**Density, formation energy and mean nearest-neighbour distance across crystals of four elements**

We ran optB88-vdW in SIESTA on 13 crystals of four elements. What came out is the density, formation energy and mean nearest-neighbour distance you see in the table. Everything is calculated except the mean atomic mass. That one you read off the formula.

\begin{tabular}{lrrrrr}
\hline
crystal & structure & density (g/cm³) & formation energy (eV/atom) & mean nearest-neighbour distance (Å) & mean atomic mass (u) \\
\hline
Ga2NiSnO6 & P-6m2 & 5.865 & -1.3969 & 1.996 & 41.28 \\
Si4Ge2SnC3 & R3m & 4.380 & 0.1209 & 2.117 & 41.23 \\
K2SrSb2O7 & I4/mmm & 4.828 & -1.9858 & 2.170 & 43.44 \\
Ti2PbCN2 & P3m1 & 7.475 & -0.8460 & 2.172 & 57.16 \\
Ba2TiTaO6 & P4/mmm & 7.356 & -3.4993 & 2.185 & 59.95 \\
KInP2S7 & C2 & 2.693 & -0.7534 & 2.237 & 40.03 \\
ZrTiCN & P4/mmm & 6.016 & -1.6040 & 2.242 & 41.28 \\
K4BiSbO5 & Amm2 & 3.895 & -1.5586 & 2.295 & 51.56 \\
NiPt3Si2Ge2 & Pm & 11.133 & -0.4522 & 2.428 & 105.67 \\
Ni2Pd4GeSn2 & Pm & 9.707 & -0.2959 & 2.511 & 94.79 \\
AlGa3In2As6 & Cm & 4.895 & -0.3413 & 2.524 & 76.28 \\
LiLu4ScS8 & F-43m & 5.038 & -2.2014 & 2.527 & 72.02 \\
ZnHg6Te6Se & R3m & 7.217 & -0.2079 & 2.812 & 150.96 \\
\hline
\end{tabular}

Now compare the mean atomic mass with the mean nearest-neighbour distance. A higher mean atomic mass mostly comes with a larger mean nearest-neighbour distance. Here's an exception. The mean atomic mass of K2SrSb2O7, 43.44 u, is higher than the 40.03 u of KInP2S7. Even so, the mean nearest-neighbour distance of K2SrSb2O7 is smaller: 2.170 Å, where KInP2S7 has 2.237 Å. For the mean nearest-neighbour distance, the two ends are ZnHg6Te6Se at 2.812 Å and Ga2NiSnO6 at 1.996 Å.

Calculations like these do not show if all these crystals can be made. Some of them exist only on paper.